# Data for crystals of three elements: density of states near the Fermi level and degree of spin polarisation near the Fermi level

The table lists the density of states near the Fermi level and degree of spin polarisation near the Fermi level of 10 crystals of three elements, calculated with optB86b-vdW in VASP. The column of mean atomic mass is obtained directly from the composition.

```
crystal                DOS within 0.2 eV of the Fermi level (states/eV per atom)  mean atomic mass (u)  degree of spin polarisation (%)
TiSnH6 (Fm-3m)                                                             0.928                    22                             83.9
MnPtSb (half-Heusler)                                                      0.278                   124                             80.4
Co2NiSn (P4/mmm)                                                           1.348                    74                             76.7
FeCoNi2 (Pmm2)                                                             1.039                    58                             67.3
FeNiPt2 (P4/mmm)                                                           0.905                   126                             54.1
SrTi2Si2 (P-3m1)                                                           0.849                    48                             45.0
TaCrC2 (P4/mmm)                                                            0.580                    64                             44.5
Zr2FeNi3 (R-3m)                                                            1.128                    69                             29.6
TiTeS (P-6m2)                                                              0.740                    69                             25.7
Nb2CoRu (P4/mmm)                                                           1.115                    86                              8.6
```

Sorting by mean atomic mass does not bring the values of degree of spin polarisation near the Fermi level into any recognizable order. The degree of spin polarisation near the Fermi level is highest for TiSnH6 and lowest for Nb2CoRu, at 83.9 % and 8.6 % respectively.